Density and volume per atom of crystals that contain tin

The table lists density and volume per atom for 8 crystals that contain tin, calculated with RPBE in the unnamed plane-wave code.

| crystal | density (g/cm³) | volume per atom (Å³) |
|---|---|---|
| SnO2 (fluorite) | 7.2 | 11.6 |
| SnO2 (Pa-3) | 7.1 | 11.8 |
| SnTe3 (Fm-3m) | 7.0 | 29.9 |
| SnSb (rock salt) | 6.5 | 30.5 |
| SnAs (rock salt) | 6.4 | 25.1 |
| SnTe (rock salt) | 6.0 | 34.0 |
| SnSe (rock salt) | 5.7 | 28.7 |
| SnS (zinc blende) | 3.5 | 36.1 |

Crystals with a larger volume per atom mostly have a lower density, with some exceptions. One exception: the volume per atom of SnTe3 is larger than that of SnAs, 29.9 Å³ against 25.1 Å³, yet its density, 7.0 g/cm³, is higher than 6.4 g/cm³.

The mean atomic mass of SnTe3 is 125.38 u, that of SnAs is 96.82 u. This outweighs the larger volume per atom of SnTe3, so SnTe3 is the denser of the two. Of all entries, SnO2 (fluorite) has the highest density, 7.2 g/cm³, and SnS the lowest density, 3.5 g/cm³. RPBE tends to give slightly larger volumes than measured. Densities are then slightly too low.